# Elemental crystals: minimum direct gap, volume per atom and density

Below you'll find minimum direct gap, volume per atom and density of 6 elemental crystals, as calculated with RPBE in VASP 6.6.1.

| crystal | structure | minimum direct gap (eV) | volume per atom (Å³) | density (g/cm³) |
|---|---|---|---|---|
| Si | P6_3/mmc | 1.0 | 20.742 | 2.2 |
| Si | diamond | 2.6 | 20.767 | 2.2 |
| C | R-3 | 4.6 | 5.738 | 3.5 |
| C | P6_3/mmc | 5.3 | 5.788 | 3.4 |
| C | P4_32_12 | 5.4 | 5.725 | 3.5 |
| C | diamond | 5.5 | 5.774 | 3.5 |

There is a tendency for volume per atom and density to move in opposite directions: where the volume per atom is larger, the density is usually lower. Of all entries, Si (diamond) shows the largest volume per atom, 20.767 Å³, and C (P4_32_12) the smallest, 5.725 Å³.